Calculations with RPBE+D3 in VASP 6.6.1 provide the band gap, density and mean nearest-neighbour distance of 8 crystals that contain gallium, which are set out in the table below.

```
crystal	band gap (eV)	density (g/cm³)	mean nearest-neighbour distance (Å)
GaAlP2 (R3m)	1.682	3.201	2.37
AlGaO3 (R3)	3.706	4.925	1.89
Ga2SbAs (P-4m2)	0.000	5.273	2.55
GaP (zinc blende)	1.715	4.058	2.37
GaInS2 (Pmn2_1)	1.589	4.571	2.41
GaCuS2 (Pmn2_1)	0.000	5.053	2.43
GaBi (zinc blende)	0.000	6.999	2.78
GaN (zinc blende)	1.654	5.960	1.96
```

The largest mean nearest-neighbour distance in the table is found for GaBi, namely 2.78 Å, and the smallest for AlGaO3, namely 1.89 Å. Looking across the table, the mean nearest-neighbour distance is mostly smaller where the band gap is larger, even if this does not hold for every pair of crystals. An exception can be seen in GaP compared with GaN, since GaP has a larger band gap (1.715 eV as opposed to 1.654 eV) but a larger mean nearest-neighbour distance (2.37 Å as opposed to 1.96 Å).

Band gaps calculated with RPBE+D3 are usually smaller than the measured ones.